## Minimum direct gaps across crystals that contain arsenic

The rows hold 7 crystals that contain arsenic. Their minimum direct gaps are calculated values, obtained with RPBE+D3 in GPAW 26.7.0. All crystal structures had been relaxed with PBE before these calculations. Mean atomic masses follow from the formulas. They are not results of the calculations.

```
crystal            minimum direct gap (eV)  mean atomic mass (u)
AlGa2As3 (P6_3mc)                     0.66                    65
Al2SbAs (P-4m2)                       0.77                    63
Ga2AsP (Cm)                           0.91                    61
AlGa3AsP3 (Amm2)                      1.38                    50
Ba2ZnBiAs (Ima2)                      0.45                   125
Al2GaAsP2 (Imm2)                      1.68                    43
Al2InAs2P (Imm2)                      1.42                    58
```

At the top for minimum direct gap stands Al2GaAsP2, with 1.68 eV. At the bottom stands Ba2ZnBiAs, with 0.45 eV. Sort the rows by mean atomic mass, and the minimum direct gap mostly falls.

Al2InAs2P breaks the tendency. With 58 u, its mean atomic mass is higher than the 50 u of AlGa3AsP3. Its minimum direct gap of 1.42 eV is larger than the 1.38 eV of AlGa3AsP3. The 4 crystals that contain phosphorus have a mean minimum direct gap of 1.35 eV. The others average 0.63 eV.